### Computed elastic constant C33, shear modulus and minimum direct gap for crystals that contain indium

Using r2SCAN in the unnamed plane-wave code, we calculated the elastic constant C33, shear modulus and minimum direct gap of 16 crystals that contain indium, and the results are collected in the table below. The mean atomic mass needs no calculation of this kind, as it follows from the formula alone.

\begin{tabular}{lrrrr}
\hline
crystal & mean atomic mass (u) & C33 (GPa) & shear modulus (GPa) & minimum direct gap (eV) \\
\hline
LiInTe2 (I-42d) & 94.24 & 38.9 & 11.80 & 1.91 \\
BaInBO3F2 (P-62c) & 43.62 & 92.7 & 33.17 & 4.87 \\
In5AsP4 (I-4) & 77.29 & 94.9 & 33.19 & 0.83 \\
AlIn3Sb3As (R3m) & 101.46 & 95.2 & 26.03 & 0.40 \\
CuInS2 (I-42d) & 60.62 & 96.0 & 27.24 & 0.36 \\
AlInAs2 (I-42d) & 72.91 & 98.9 & 36.41 & 1.30 \\
GaInSbP (R3m) & 84.32 & 122.6 & 34.38 & 0.36 \\
InP (wurtzite) & 72.90 & 135.6 & 33.84 & 1.10 \\
Ga3InAs4 (P3m1) & 77.96 & 152.4 & 40.27 & 0.37 \\
ScZn4InO7 (P6\_3/mmc) & 41.02 & 241.7 & 51.13 & 1.78 \\
ScInN2 (P-3m1) & 46.95 & 243.9 & 64.87 & 1.43 \\
ScInO3 (R3c) & 41.55 & 244.6 & 76.13 & 3.51 \\
Ti2InNi2P (R3m) & 59.82 & 250.5 & 74.32 & 0.28 \\
MgAlInO4 (R3m) & 32.87 & 280.8 & 73.60 & 3.52 \\
AlIn3N4 (P3m1) & 53.43 & 286.4 & 64.47 & 0.59 \\
ScAlIn2O6 (P-6m2) & 39.76 & 293.3 & 75.82 & 3.12 \\
\hline
\end{tabular}

On the whole, crystals with a higher elastic constant C33 also have a higher shear modulus, though the rule is not strict. The trend is not without exceptions. The elastic constant C33 of AlIn3N4 is higher than that of ScInO3, 286.4 GPa compared with 244.6 GPa, but the shear modulus of AlIn3N4 is lower: 64.47 GPa against 76.13 GPa. A mean elastic constant C33 of 255.9 GPa for the 4 crystals that contain scandium compares with 145.4 GPa for all the others. Of all the crystals here, ScAlIn2O6 has the highest elastic constant C33, at 293.3 GPa, and LiInTe2 the lowest elastic constant C33, at 38.9 GPa.